# Calculated density of states near the Fermi level and formation energy of crystals that contain germanium

For 11 crystals that contain germanium we compute the density of states near the Fermi level and formation energy with PBEsol in VASP 6.6.1. The table gives the values. Whether each crystal can be made lies outside what these calculations show, and some exist only on paper.

<table>
<tr><th>crystal</th><th>structure</th><th>DOS within 0.2 eV of the Fermi level (states/eV per atom)</th><th>formation energy (eV/atom)</th></tr>
<tr><td>CaZnGeSb2</td><td>P-6m2</td><td>0.3</td><td>-0.229</td></tr>
<tr><td>V3Ge</td><td>Cu3Au type</td><td>1.2</td><td>-0.249</td></tr>
<tr><td>TaPt4Ge</td><td>P-6m2</td><td>0.7</td><td>-0.375</td></tr>
<tr><td>PdIrGe2</td><td>Pmc2_1</td><td>0.2</td><td>-0.455</td></tr>
<tr><td>GaRh3Ge2</td><td>P6/mmm</td><td>0.4</td><td>-0.477</td></tr>
<tr><td>Ti3MoSi3Ge</td><td>Pmm2</td><td>0.6</td><td>-0.478</td></tr>
<tr><td>Pd3Ir3Si2Ge</td><td>P-6</td><td>0.7</td><td>-0.486</td></tr>
<tr><td>La3Ge7</td><td>Cmmm</td><td>0.5</td><td>-0.593</td></tr>
<tr><td>Ti2V2SiGe</td><td>P4mm</td><td>0.6</td><td>-0.677</td></tr>
<tr><td>HfTi5Ge4</td><td>P4/m</td><td>0.8</td><td>-0.720</td></tr>
<tr><td>TaFeGe2O6</td><td>P4/mmm</td><td>0.4</td><td>-1.569</td></tr>
</table>

Among the crystals, V3Ge reaches the highest density of states near the Fermi level with 1.2 states/eV per atom, while PdIrGe2 shows the lowest density of states near the Fermi level with 0.2 states/eV per atom. Comparing the density of states near the Fermi level with the formation energy, we see no consistent pattern.